Calculated formation energy and band gap of crystals of space group Cm that contain boron

For 8 crystals of space group Cm that contain boron we calculated the formation energy and band gap with r2SCAN, running GPAW, and the results are summarised below. The mean atomic mass column is derived from the formula and is not a result of the runs.

```json
[
  {"crystal": "AlB3PN3", "formation energy (eV/atom)": -0.71, "band gap (eV)": 0.83, "mean atomic mass (u)": 16.55},
  {"crystal": "ScB3N4", "formation energy (eV/atom)": -1.05, "band gap (eV)": 1.07, "mean atomic mass (u)": 16.68},
  {"crystal": "V3MnAl2B4", "formation energy (eV/atom)": -0.55, "band gap (eV)": 0.00, "mean atomic mass (u)": 30.50},
  {"crystal": "VMn3Al2B4", "formation energy (eV/atom)": -0.42, "band gap (eV)": 0.00, "mean atomic mass (u)": 31.30},
  {"crystal": "In2B3P2N3", "formation energy (eV/atom)": -0.13, "band gap (eV)": 0.91, "mean atomic mass (u)": 36.60},
  {"crystal": "V2W2BC3", "formation energy (eV/atom)": 0.05, "band gap (eV)": 0.00, "mean atomic mass (u)": 64.55},
  {"crystal": "Ga3BSbAs3", "formation energy (eV/atom)": -0.14, "band gap (eV)": 0.00, "mean atomic mass (u)": 70.81},
  {"crystal": "InB4Sb5", "formation energy (eV/atom)": 0.34, "band gap (eV)": 0.00, "mean atomic mass (u)": 76.69}
]
```

- Of these crystals, InB4Sb5 has the highest formation energy, at 0.34 eV/atom, whilst ScB3N4 has the lowest formation energy, at -1.05 eV/atom.
- The mean atomic mass generally follows the formation energy: where one is higher, the other is usually higher.
- Not every pair fits. AlB3PN3 has a formation energy of -0.71 eV/atom and ScB3N4 one of -1.05 eV/atom, yet the mean atomic mass of AlB3PN3 (16.55 u) is lower than that of ScB3N4 (16.68 u).
- The mean formation energy is -0.63 eV/atom for the 3 crystals that contain nitrogen and -0.14 eV/atom for the others.